## Table of band gap, effective electron mass and effective hole mass for crystals that contain tellurium

For 9 crystals that contain tellurium the calculated band gap, effective electron mass and effective hole mass are given below. The calculations used TPSS and were run in VASP. Before these calculations, all structures were relaxed with r2SCAN. The mean atomic mass is not a calculated result. It follows directly from the formula.

```
crystal,structure,mean atomic mass (u),band gap (eV),electron mass (mₑ),hole mass (mₑ)
Mg6Te4SeS,P3,63.9,2.28,0.217,0.52
Mg3Be2CdTe6,Cm,80.7,2.38,0.184,0.44
Mg3ZnCd2Te6,P31m,94.1,1.53,0.128,0.31
Mg3Zn2CdTe6,P31m,90.1,1.52,0.127,0.31
GeSn2Te2Se,P3m1,107.4,0.36,0.373,0.30
MgZnCd2Te4,Cm,103.1,1.31,0.111,0.25
Zn5Te4Se,Imm2,91.6,1.24,0.099,0.22
Cd6Te4SeS,P3,108.0,0.61,0.083,0.21
Cd5Te4Se,Imm2,115.1,0.74,0.071,0.18
```

Of all entries, Mg6Te4SeS shows the largest effective hole mass (0.52 mₑ) and Cd5Te4Se the smallest (0.18 mₑ). Crystals with a larger effective hole mass tend to have a lower mean atomic mass, though not in every case. Compare GeSn2Te2Se and Zn5Te4Se: effective hole mass 0.30 mₑ and 0.22 mₑ, mean atomic mass 107.4 u and 91.6 u. Here the crystal with the larger effective hole mass has the higher mean atomic mass, against the trend. The 5 crystals that contain magnesium have a mean effective hole mass of 0.37 mₑ, the others one of 0.23 mₑ.